# Calculated change in volume per atom and density of states near the Fermi level of point defects in crystals that contain indium

The following entries cover 8 point defects in crystals that contain indium. Their change in volume per atom and density of states near the Fermi level are calculated values, obtained with r2SCAN in the unnamed plane-wave code.

```
crystal      crystal structure                                              defect  change in volume (%)  DOS within 0.4 eV of the Fermi level (states/eV per atom)
InHg                      R-3m  12.5% Si, +2.4% biaxial strain in the (0001) plane                 −2.99                                                      0.402
Ga6InSb5As2                R3m                                              20% Se                 −0.85                                                      0.122
Nb3In                    Pm-3n                          Al-doped, cell of 32 atoms                 −0.76                                                      1.228
LaNbInC                 P6_3mc                                            12.5% Al                 −0.75                                                      0.577
In2CO                      R3m                           N-doped, cell of 28 atoms                 −0.38                                                      0.161
InAs                 rock salt                                            12.5% Si                 −0.10                                                      0.485
GaInSbN                    R3m                          Si-doped, cell of 28 atoms                  0.19                                                      0.177
In2NiAu                   C2/m                                            11.1% Pt                  1.00                                                      0.382
```

Across the table, the change in volume per atom does not follow the density of states near the Fermi level in any evident way. At one end of the range stands In2NiAu with 11.1% Pt, with a change in volume per atom of 1.00 %. At the other stands InHg with 12.5% Si, with −2.99 %.